We calculated the volume per atom and net spin moment per atom of 9 crystals of four elements with PBE in VASP, and the table collects the results. The mean atomic mass was obtained from the chemical formula rather than from the calculations.

| crystal | structure | mean atomic mass (u) | volume per atom (Å³) | net moment per atom (μB) |
|---|---|---|---|---|
| Ca2TiRuO6 | I4/m | 32.51 | 11.6 | 0.2 |
| La2CrAlO6 | R-3 | 45.28 | 11.6 | 0.3 |
| La2AlNiO6 | P4/mmm | 45.95 | 11.2 | 0.0 |
| ZrHfCr2N4 | Cmmm | 53.72 | 10.8 | 0.7 |
| Al7Ni6Hg6Pd7 | R-3 | 95.75 | 15.4 | 0.0 |
| Ba2Co4Cu2As5 | I4/mmm | 77.85 | 18.6 | 0.0 |
| Cr3Mo2Ge3C | P6_3/mcm | 64.20 | 13.4 | 0.4 |
| MnFe2Co2Ni | P4/mmm | 57.20 | 11.7 | 2.2 |
| V6Al8Ga8Pt7 | Fm-3m | 84.31 | 15.6 | 0.3 |

The volume per atom and the mean atomic mass tend to rise together: a larger volume per atom usually means a higher mean atomic mass. For Ca2TiRuO6 and ZrHfCr2N4, the volume per atom is 11.6 Å³ and 10.8 Å³, and the mean atomic mass is 32.51 u and 53.72 u. Here the crystal with the larger volume per atom has the lower mean atomic mass, against the tendency.